Collected below are the gap between filled and empty levels and maximum atomic spin moment of 6 point defects in crystals that contain sulfur, obtained from LDA calculations carried out with GPAW 26.7.0. The crystal structures had been relaxed beforehand with PBE.

<table>
<tr><th>crystal</th><th>crystal structure</th><th>defect</th><th>gap between filled and empty levels (eV)</th><th>max. spin moment of an atom (μB)</th></tr>
<tr><td>NaS</td><td>P6_3/mmc</td><td>P-doped, cell of 32 atoms</td><td>0.0</td><td>0.21</td></tr>
<tr><td>MoSeS</td><td>–</td><td>14.3% Cl, sheet</td><td>0.0</td><td>0.21</td></tr>
<tr><td>HfSnS4</td><td>Imma</td><td>P-doped, cell of 24 atoms</td><td>0.1</td><td>0.24</td></tr>
<tr><td>S</td><td>P3_221</td><td>P-doped, cell of 27 atoms</td><td>0.5</td><td>0.25</td></tr>
<tr><td>Zn6TeS5</td><td>P3m1</td><td>Sb-doped, cell of 36 atoms</td><td>0.1</td><td>0.26</td></tr>
<tr><td>KFeS2</td><td>C2/c</td><td>Se-doped, cell of 32 atoms</td><td>0.3</td><td>2.53</td></tr>
</table>

Broadly speaking, gap between filled and empty levels and maximum atomic spin moment move together: the crystals whose gap between filled and empty levels is larger mostly show a larger maximum atomic spin moment. Counter to this trend, the gap between filled and empty levels of P-doped S (0.5 eV) is larger than that of Sb-doped Zn6TeS5 (0.1 eV), and yet the maximum atomic spin moment of P-doped S (0.25 μB) is smaller than that of Sb-doped Zn6TeS5 (0.26 μB).